## Point defects in crystals that contain sulfur: maximum atomic spin moment and maximum gap near the Fermi level

The table lists maximum atomic spin moment and maximum gap near the Fermi level for 12 point defects in crystals that contain sulfur. We compute every value with LAK, running VASP 6.6.1. We take the crystal structures as relaxed beforehand with PBE, and compute everything here on top of them.

| crystal | crystal structure | defect | max. spin moment of an atom (μB) | max. gap near the Fermi level (eV) |
|---|---|---|---|---|
| AgGaS2 | I-42d | Ag vacancy, cell of 31 atoms | 0.05 | 1.923 |
| Cs2Na2TeS | P4mm | Cs vacancy (14-fold site), cell of 23 atoms | 0.12 | 2.577 |
| Pt4SeS7 | – | Br-doped, sheet, cell of 36 atoms | 0.12 | 1.624 |
| KBiS2 | R-3m | Bi vacancy, cell of 27 atoms | 0.15 | 2.210 |
| CsLaS2 | R-3m | P-doped, cell of 28 atoms | 0.33 | 1.258 |
| InTlP2S7 | C2 | 25% Ge | 0.33 | 1.243 |
| CoSbS | P2_13 | S-on-Co antisite, cell of 24 atoms | 0.33 | 0.459 |
| GaInS3 | Cm | 25% Cd | 0.40 | 0.697 |
| Ba4In2Te2S5 | P4/mbm | In vacancy, cell of 25 atoms | 0.43 | 1.523 |
| Sn2SeS3 | Ima2 | Fe-doped, cell of 24 atoms | 2.22 | 0.506 |
| FeS2 | Pnnm | Fe-on-S antisite, +2% biaxial strain in the (001) plane, cell of 24 atoms | 3.02 | 0.360 |
| MnS | R-3m | S vacancy, cell of 27 atoms | 4.38 | 1.367 |

The maximum gap near the Fermi level runs from 0.360 eV for the Fe-on-S antisite in FeS2 up to 2.577 eV for the Cs vacancy in Cs2Na2TeS. The table shows a clear tendency. Crystals whose maximum gap near the Fermi level is larger mostly have a maximum atomic spin moment that is smaller. One exception shows up with the S vacancy in MnS and the S-on-Co antisite in CoSbS: the S vacancy in MnS has the larger maximum gap near the Fermi level (1.367 eV against 0.459 eV), and still its maximum atomic spin moment is larger, 4.38 μB against 0.33 μB.